In Quantum ESPRESSO, we ran rVV10 calculations on 8 sheets that contain sulfur. The table holds the resulting minimum direct gap and electron affinity. Note the two steps: the structures were relaxed with PBE+D3(BJ), and the properties were calculated afterwards with a different method.

\begin{tabular}{lrrr}
\hline
crystal & form & minimum direct gap (eV) & electron affinity (eV) \\
\hline
WS2 & single layer & 1.9 & 3.872 \\
SnS2 & single layer & 1.8 & 5.349 \\
MoS2 & 4 layers & 1.7 & 4.509 \\
WMoS4 & 2 layers & 1.6 & 4.325 \\
HfSeS & 3 layers & 1.6 & 5.161 \\
Mo2Se3S & 2 layers & 1.4 & 4.005 \\
PtS2 & 3 layers & 1.1 & 4.993 \\
Sb2S3 & 2 layers & 1.0 & 4.952 \\
\hline
\end{tabular}

In this table, the electron affinity and the minimum direct gap show no clear relation. If you split the table into the 3 crystals that contain molybdenum and the rest, the mean electron affinity is 4.280 eV for the first group and 4.865 eV for the second. The electron affinity ranges from 3.872 eV for WS2 to 5.349 eV for SnS2.